Calculated change in volume per atom, maximum gap near the Fermi level and distance to the site's neighbours for point defects in crystals that contain antimony

Each row below is one of 6 point defects in crystals that contain antimony, with its change in volume per atom, maximum gap near the Fermi level and distance to the site's neighbours as calculated by VASP 6.6.1 using rev-vdW-DF2.

| crystal | crystal structure | defect | change in volume (%) | max. gap near the Fermi level (eV) | mean distance to neighbours (Å) |
|---|---|---|---|---|---|
| SbI3 | R-3 | Te-doped, cell of 32 atoms | -1.0 | 1.626 | 2.97 |
| Ge2Sb2Te5 | P-3m1 | 5% Br | -0.4 | 0.323 | 3.09 |
| Sb2Te2Se | R3m | Pb-doped, cell of 35 atoms | 0.5 | 0.286 | 3.14 |
| ScGe2SbTe5 | P3m1 | 12.5% Tl | 1.3 | 0.388 | 3.15 |
| GeSb2Te3Se | Pm | I-doped, cell of 28 atoms | 2.5 | 0.335 | 3.04 |
| GeSb2Te3S | R3m | I-doped, cell of 28 atoms | 3.6 | 0.285 | 3.16 |

On the whole, distance to the site's neighbours and change in volume per atom rise together here: a larger distance to the site's neighbours usually comes with a larger change in volume per atom. One exception is Pb-doped Sb2Te2Se. Its distance to the site's neighbours is larger than that of I-doped GeSb2Te3Se (3.14 Å against 3.04 Å), yet its change in volume per atom is smaller (0.5 % against 2.5 %). The change in volume per atom spans from -1.0 % for Te-doped SbI3 up to 3.6 % for I-doped GeSb2Te3S.